# Calculated formation energy, density and mean nearest-neighbour distance of crystals that contain germanium

Using PBEsol in VASP, formation energy, density and mean nearest-neighbour distance were calculated for 11 crystals that contain germanium, and the table gives the results.

| crystal | formation energy (eV/atom) | density (g/cm³) | mean nearest-neighbour distance (Å) |
|---|---|---|---|
| CsPtGe3 (I4mm) | -0.2030 | 8.175 | 2.746 |
| W3MoSi7Ge (Imm2) | -0.4265 | 9.361 | 2.586 |
| Ge4Pb (I-4m2) | 0.1628 | 6.327 | 2.535 |
| Co2NiPdGe4 (Pm) | -0.3714 | 8.771 | 2.342 |
| TiGe (rock salt) | -0.5314 | 5.923 | 2.566 |
| Ni5Pd3Si2Ge2 (P3m1) | -0.4410 | 9.057 | 2.392 |
| Au2GeTe3 (Imm2) | 0.0050 | 7.879 | 2.661 |
| GaInGe (P6_3/mmc) | 0.1437 | 6.459 | 2.762 |
| Hg2SiGeN4 (P3m1) | 0.3286 | 8.925 | 1.897 |
| ZnGeTe3 (Pm) | -0.0529 | 6.284 | 2.721 |
| Si8Ge5C (R3m) | 0.1924 | 3.638 | 2.291 |

With 2.762 Å, GaInGe has the largest mean nearest-neighbour distance in the table, while Hg2SiGeN4 has the smallest, 1.897 Å. Across the table, the mean nearest-neighbour distance and the formation energy vary without a clear connection. A clear contrast appears between Ge4Pb and TiGe: nearly equal in mean nearest-neighbour distance (2.535 Å, 2.566 Å), they differ in formation energy (0.1628 eV/atom, -0.5314 eV/atom).